The ionisation energy and band gap below are computed values. We got them with PBE in GPAW 26.7.0, for 10 films that contain indium.

```
crystal,crystal structure,film,ionisation energy (eV),band gap (eV)
GaIn2As3(100),Imm2,6.4 Å,4.9,0.5
YScInN3(110),–,"10 Å, Y at the surface",3.7,0.7
GaIn2SbAs2(010),Imm2,19.6 Å,4.6,0.2
In2Se3(0001),R-3c,9.4 Å,6.2,1.1
InAs(10-10),wurtzite,3.8 Å,5.1,1.3
AgInTe2(100),P-42_1m,14.7 Å,5.1,0.8
InAuTe2(11-20),P3m1,9.3 Å,5.1,0.9
In3Sb2P(11-20),P3m1,9.1 Å,4.8,0.8
InSb(10-10),wurtzite,4.0 Å,4.8,1.1
In2O3(0001),R-3c,12.3 Å,6.3,1.2
```

Which crystal has the largest band gap? That's InAs(10-10), at 1.3 eV. The smallest belongs to GaIn2SbAs2(010), at 0.2 eV. Now compare the ionisation energy with the band gap. A higher ionisation energy mostly comes with a larger band gap. But look at AgInTe2(100) and InSb(10-10). AgInTe2(100) has the higher ionisation energy, 5.1 eV against 4.8 eV. Yet its band gap is smaller: 0.8 eV against 1.1 eV. Another exception is In2Se3(0001) and InAs(10-10). Of the two, In2Se3(0001) has the higher ionisation energy, 6.2 eV to 5.1 eV. Yet the band gap of In2Se3(0001) is smaller, 1.1 eV to 1.3 eV.